# Computed mean nearest-neighbour distance, shear modulus, bulk modulus and elastic constant C11 across crystals that contain bismuth

The table below lists the mean nearest-neighbour distance, shear modulus, bulk modulus and elastic constant C11 of 6 crystals that contain bismuth, all calculated with r2SCAN+D4 in VASP 6.6.1.

```
crystal             mean nearest-neighbour distance (Å)  shear modulus (GPa)  bulk modulus (GPa)  C11 (GPa)
Bi2Te3 (R-3m)                                      3.10                17.43                  28       68.7
Bi2Se3 (R-3m)                                      2.90                19.75                  32       84.8
BiSbTe2S (R3m)                                     2.93                14.45                  33       65.3
BiSe (P-3m1)                                       2.93                18.40                  36       79.9
GaBi (zinc blende)                                 2.74                23.35                  44       65.6
LaBi (rock salt)                                   3.32                30.11                  52      126.2
```

The elastic constant C11 ranges from 65.3 GPa for BiSbTe2S up to 126.2 GPa for LaBi. On the whole, the shear modulus rises along with the elastic constant C11: where the elastic constant C11 is higher, the shear modulus is usually higher too. Not every pair follows the trend. Compare BiSe and GaBi: the elastic constant C11 is 79.9 GPa for BiSe and 65.6 GPa for GaBi, while the shear modulus is 18.40 GPa and 23.35 GPa, so here the shear modulus is lower for the crystal whose elastic constant C11 is higher. Although the elastic constant C11 of BiSbTe2S (65.3 GPa) is close to that of GaBi (65.6 GPa), the shear modulus is 14.45 GPa for BiSbTe2S and 23.35 GPa for GaBi.